The degree of spin polarisation near the Fermi level, maximum atomic spin moment and density of states near the Fermi level listed here for 15 crystals that contain barium are calculated values. We obtained them with LDA in SIESTA 5.4.2. The crystal structures were relaxed beforehand with a different method, PBEsol. Unlike the other columns, the mean atomic mass does not come from the calculations but from the formula of each crystal.

| crystal | structure | mean atomic mass (u) | degree of spin polarisation (%) | max. spin moment of an atom (μB) | DOS within 0.2 eV of the Fermi level (states/eV per atom) |
|---|---|---|---|---|---|
| BaCoNiAs2 | I-4m2 | 81 | 13.13 | 0.38 | 1.005 |
| Ba2TaRuO6 | P4/mmm | 65 | 14.96 | 0.58 | 0.361 |
| BaRuO3 | cubic perovskite | 57 | 3.91 | 0.60 | 0.827 |
| BaCaRu2O6 | P4/mmm | 48 | 10.62 | 0.64 | 0.806 |
| BaSrRu2O6 | Fm-3m | 52 | 9.25 | 0.68 | 0.777 |
| BaTiCuH6 | F-43m | 28 | 93.75 | 0.82 | 0.808 |
| BaHfCoO4 | I4mm | 63 | 69.24 | 1.25 | 0.376 |
| BaSc2FeO6 | R-3 | 38 | 100.00 | 1.70 | 0.550 |
| BaHfFe2O6 | P4/mmm | 52 | 56.80 | 1.88 | 0.522 |
| Ba2CoAg2Se2O2 | I4/mmm | 82 | 82.40 | 1.95 | 0.506 |
| BaHfFeO4 | I4mm | 62 | 69.39 | 2.22 | 0.320 |
| Ba2MnFeO6 | P4/mmm | 48 | 51.83 | 2.98 | 0.389 |
| Ba2VFeO6 | Pmm2 | 48 | 39.84 | 3.19 | 0.274 |
| Ba2NbFeO6 | P4/mmm | 52 | 39.12 | 3.23 | 0.263 |
| Ba2FeWO6 | Fm-3m | 61 | 100.00 | 3.58 | 0.220 |

BaCoNiAs2 has the highest density of states near the Fermi level in the table, at 1.005 states/eV per atom. The lowest density of states near the Fermi level belongs to Ba2FeWO6, at 0.220 states/eV per atom. Across the table, a larger maximum atomic spin moment tends to go with a lower density of states near the Fermi level. Compare BaSc2FeO6 with Ba2TaRuO6. Although BaSc2FeO6 has the larger maximum atomic spin moment (1.70 μB, against 0.58 μB), its density of states near the Fermi level of 0.550 states/eV per atom is higher than the 0.361 states/eV per atom of Ba2TaRuO6. If you separate the 7 crystals that contain iron from the others, their mean density of states near the Fermi level is 0.363 states/eV per atom, against 0.683 states/eV per atom for the remainder.